**Density, elastic constant C12 and transverse speed of sound calculated for crystals that contain phosphorus**

The following table contains density, elastic constant C12 and transverse speed of sound for 7 crystals that contain phosphorus. The values were calculated with UPET at the PET-MAD-S 1.6 level.

| crystal | structure | density (g/cm³) | C12 (GPa) | transverse speed of sound (km/s) |
|---|---|---|---|---|
| BP | zinc blende | 2.965 | 86.95 | 7.25 |
| AlB3AsP3 | P3m1 | 3.343 | 45.86 | 5.29 |
| Al2GaP3 | P3m1 | 2.935 | 47.95 | 4.04 |
| GaAlP2 | P-4m2 | 3.230 | 26.81 | 3.86 |
| Al4SbP3 | P-43m | 2.964 | 50.13 | 3.71 |
| InSiP | R3m | 4.055 | 48.74 | 3.03 |
| YZnAgP2 | P3m1 | 5.553 | 63.00 | 1.77 |

Of all entries, the elastic constant C12 is highest for BP (86.95 GPa) and lowest for GaAlP2 (26.81 GPa). No systematic connection is found between the elastic constant C12 and the transverse speed of sound of the crystals listed. When the 4 crystals that contain aluminium are taken separately, their mean elastic constant C12 is 42.69 GPa, against 66.23 GPa for all others.